For 8 crystals that contain tungsten, the mean nearest-neighbour distance, minimum direct gap and density were computed with optB88-vdW. The program used was SIESTA. The table summarises the results. We should point out that the mean atomic mass is simply obtained from the formula and was not calculated.

| crystal | structure | mean nearest-neighbour distance (Å) | minimum direct gap (eV) | mean atomic mass (u) | density (g/cm³) |
|---|---|---|---|---|---|
| TiWO5 | I4mm | 1.859 | 0.70 | 44.5 | 4.193 |
| WSnO5 | I4mm | 1.874 | 1.78 | 54.6 | 4.706 |
| SrWO4 | I4_1/a | 1.940 | 4.21 | 55.9 | 6.217 |
| Ba2MgWO6 | Fm-3m | 2.156 | 2.84 | 57.9 | 7.067 |
| WMoS4 | Cc | 2.430 | 1.17 | 68.0 | 6.138 |
| WMoSe4 | Cc | 2.570 | 1.12 | 99.3 | 7.707 |
| WMoTe2S2 | P3m1 | 2.555 | 1.17 | 99.9 | 7.446 |
| WMoTe4 | Cc | 2.767 | 0.90 | 131.7 | 8.133 |

Among these crystals, the mean nearest-neighbour distance is largest for WMoTe4 and smallest for TiWO5, with values of 2.767 Å and 1.859 Å respectively. In most cases, a crystal whose mean atomic mass is higher also has a mean nearest-neighbour distance that is larger. The trend does not hold for WMoTe2S2 and WMoSe4. Although the mean atomic mass of WMoTe2S2 is higher (99.9 u compared with 99.3 u), its mean nearest-neighbour distance of 2.555 Å is smaller than the 2.570 Å of WMoSe4. The series WMoS4 2.430 Å, WMoSe4 2.570 Å, WMoTe4 2.767 Å is instructive. Only one element changes, moving down a group of the periodic table, and the mean nearest-neighbour distance rises at every step.